The values in the table were obtained from PBE calculations in SIESTA and cover the volume per atom and band gap of 13 crystals of space group Imm2 that contain oxygen. With PBE, volumes tend to come out slightly too large, which leaves the densities slightly too low.

```
crystal    volume per atom (Å³)  band gap (eV)
TiV3O8                     10.2          0.000
Ti3SiO4                    10.7          0.000
TiTa2VO8                   11.4          0.000
ZrTi2NbO8                  11.7          0.000
TiTa2NbO8                  11.7          0.000
ZrHfTi2O8                  11.8          2.270
Ti2SO                      12.7          0.000
Hf3SiO4                    12.8          0.000
BaSrTi2O6                  12.8          2.094
Zr3SiO4                    13.0          0.000
SrCaTa2O6                  13.0          0.000
Zn3Cd2O5                   14.0          0.238
Sr2PtS2O2                  19.4          0.000
```

Of the crystals in the table, Sr2PtS2O2 had the largest volume per atom, at 19.4 Å³, and TiV3O8 the smallest volume per atom, at 10.2 Å³. The values did not reveal any clear link between the band gap and the volume per atom. For Ti3SiO4 10.7 Å³, Zr3SiO4 13.0 Å³, Hf3SiO4 12.8 Å³, which differed only in one element taken from further down the same group, the volume per atom did not rise or fall consistently. Averaged over the 3 crystals that contain strontium, the volume per atom was 15.1 Å³. For the other crystals, the mean was 12.0 Å³.